## Data set: maximum shift of a host atom and outward shift of the neighbours of point defects in crystals that contain vanadium

SevenNet was used with SevenNet-0 to calculate the maximum shift of a host atom and outward shift of the neighbours of the 13 point defects in crystals that contain vanadium tabulated below.

| crystal | crystal structure | defect | max. shift of a host atom (Å) | mean outward shift of neighbours (Å) |
|---|---|---|---|---|
| VIr3 | I4/mmm | Ir vacancy (site 1 of 2), cell of 31 atoms | 0.04 | -0.026 |
| NaMgVO4 | Cmcm | V-on-Mg antisite, cell of 28 atoms | 0.04 | 0.015 |
| V3S4 | P6_3/m | S vacancy (6-fold site), cell of 27 atoms | 0.07 | 0.031 |
| VF2 | rutile | F vacancy, +0.5% biaxial strain in the (001) plane, cell of 23 atoms | 0.10 | 0.074 |
| Ta2VC3 | I4/mmm | Ta vacancy, cell of 29 atoms | 0.12 | 0.041 |
| LuVO4 | I4_1/amd | V vacancy, cell of 35 atoms | 0.22 | 0.137 |
| V4GeS8 | F-43m | S vacancy (4-fold site), cell of 25 atoms | 0.22 | 0.097 |
| HfTi2VO8 | Pm | O vacancy (site 4 of 8), cell of 23 atoms | 0.32 | 0.216 |
| VGaC2 | R3m | C vacancy (next to 3 Ga and 1 V), cell of 27 atoms | 0.35 | -0.021 |
| Ta3VO8 | Cmmm | Ta vacancy (site 2 of 2), cell of 23 atoms | 0.38 | 0.251 |
| Hf2VAlO8 | I-4 | Hf vacancy (site 1 of 2), cell of 23 atoms | 0.53 | 0.213 |
| V2MnFeO7 | C2 | O vacancy (site 2 of 4), cell of 32 atoms | 0.62 | 0.313 |
| BiVO4 | I4_1/amd | V vacancy, cell of 35 atoms | 0.64 | 0.307 |

In most cases, the entries with a larger outward shift of the neighbours are also those with a larger maximum shift of a host atom. The trend does not hold for the F vacancy in VF2 and the C vacancy in VGaC2. Although the F vacancy in VF2 has the larger outward shift of the neighbours of the two (0.074 Å versus -0.021 Å), its maximum shift of a host atom of 0.10 Å is smaller than that of the C vacancy in VGaC2 (0.35 Å).

Splitting the table, the 7 crystals that contain oxygen average 0.207 Å in outward shift of the neighbours, and the remainder 0.033 Å. Of the crystals listed, the Ir vacancy in VIr3 has the smallest outward shift of the neighbours (-0.026 Å) and the O vacancy in V2MnFeO7 the largest (0.313 Å).